We use GPAW to calculate, with HSE06@PBE, the minimum direct gap, electron affinity and ionisation energy of 10 sheets that contain chlorine. The table collects the results. The structures come from an earlier relaxation with r2SCAN+D3(BJ).

```
crystal            form  minimum direct gap (eV)  electron affinity (eV)  ionisation energy (eV)
Cd2I3Cl        2 layers                    2.961                     3.9                    6.89
GaTeCl         2 layers                    3.204                     3.9                    7.01
Cd3Br4Cl2  single layer                    4.663                     3.6                    8.16
ZnGeCl6    single layer                    4.054                     4.7                    8.71
Zn3CdCl8       2 layers                    5.589                     3.2                    8.74
AlCl3          4 layers                    6.805                     2.0                    8.75
AlClO          3 layers                    7.588                     1.4                    8.87
CdCl2          3 layers                    5.008                     3.9                    8.91
MgCd2Cl6   single layer                    5.604                     3.4                    8.92
YCl3       single layer                    6.639                     2.7                    9.36
```

Crystals with a higher ionisation energy mostly have a larger minimum direct gap as well. CdCl2 and AlCl3 break the tendency. The ionisation energy is higher for CdCl2 (8.91 eV, against 8.75 eV), while the minimum direct gap is smaller for CdCl2 (5.008 eV, against 6.805 eV).

Another exception appears when we compare MgCd2Cl6 with AlClO. Although MgCd2Cl6 shows the higher ionisation energy (8.92 eV against 8.87 eV for AlClO), its minimum direct gap is smaller, with 5.604 eV against 7.588 eV. For ZnGeCl6 and AlCl3, the ionisation energy is almost equal at 8.71 eV and 8.75 eV, whereas the minimum direct gap comes to 4.054 eV and 6.805 eV. The ionisation energy is highest for YCl3 and lowest for Cd2I3Cl: 9.36 eV against 6.89 eV.